Point defects in crystals that contain arsenic: defect formation energy, maximum shift of a host atom, outward shift of the neighbours and maximum gap near the Fermi level

The defect formation energy, maximum shift of a host atom, outward shift of the neighbours and maximum gap near the Fermi level of 15 point defects in crystals that contain arsenic are shown below. They were computed with the unnamed code at the PBE level.

| crystal | crystal structure | defect | defect formation energy (eV) | max. shift of a host atom (Å) | mean outward shift of neighbours (Å) | max. gap near the Fermi level (eV) |
|---|---|---|---|---|---|---|
| Ga6AsP5 | Cm | Ga vacancy (site 6 of 6), cell of 35 atoms | 2.79 | 0.52 | 0.01 | 0.20 |
| In4AsP3 | P-43m | P vacancy, cell of 31 atoms | 2.45 | 0.38 | −0.25 | 0.21 |
| AgBiAsI | R3m | Bi-on-I antisite, cell of 28 atoms | 1.56 | 0.25 | −0.14 | 0.24 |
| GaIn4As5 | Imm2 | As vacancy (next to 1 Ga and 3 In), cell of 29 atoms | 2.45 | 0.65 | −0.17 | 0.27 |
| GaInAsP | C222 | In-on-Ga antisite, −2.4% biaxial strain in the (110) plane, cell of 32 atoms | 0.39 | 0.14 | 0.13 | 0.30 |
| AlGa5As6 | R3 | Ga-on-Al antisite, cell of 48 atoms | 0.27 | 0.01 | 0.01 | 0.35 |
| Al2Ga3As5 | R3m | Ga vacancy (site 2 of 3), cell of 39 atoms | 3.25 | 0.28 | −0.19 | 0.40 |
| InAs | zinc blende | As vacancy, cell of 31 atoms | 2.07 | 0.24 | −0.24 | 0.42 |
| Ga2In3As2P3 | Cm | As-on-In antisite (next to 1 As and 3 P), cell of 30 atoms | 1.68 | 0.08 | −0.01 | 0.48 |
| AlGa2As3 | I-4m2 | Ga-on-Al antisite, cell of 54 atoms | 0.29 | 0.01 | 0.01 | 0.59 |
| Ga3As2P | I-4m2 | Ga vacancy (next to 2 As and 2 P), cell of 29 atoms | 3.64 | 0.30 | −0.20 | 0.61 |
| Al4SbAs2P | P-42m | As-on-P antisite, cell of 64 atoms | 0.18 | 0.07 | 0.07 | 0.66 |
| Ga2AsP | P-4m2 | P-on-As antisite, cell of 32 atoms | −0.17 | 0.07 | −0.06 | 0.83 |
| Ga3AsP2 | Cm | P-on-As antisite (site 2 of 2), cell of 36 atoms | −0.17 | 0.07 | −0.07 | 1.07 |
| Al3As2P | P3m1 | P-on-As antisite (site 1 of 2), cell of 54 atoms | −0.29 | 0.06 | −0.06 | 1.44 |

Most crystals with a larger maximum gap near the Fermi level show a smaller maximum shift of a host atom. The tendency does not hold for the Ga vacancy in Ga3As2P and the Ga-on-Al antisite in AlGa5As6. The maximum gap near the Fermi level of the Ga vacancy in Ga3As2P is larger: 0.61 eV against 0.35 eV. But its maximum shift of a host atom is larger: 0.30 Å against 0.01 Å. The maximum gap near the Fermi level of the P-on-As antisite in Al3As2P is 1.44 eV. This is the largest value in the table. The maximum gap near the Fermi level of the Ga vacancy in Ga6AsP5 is the smallest, at 0.20 eV. Each defect is neutral. Its energy is given for atoms exchanged with the pure elements.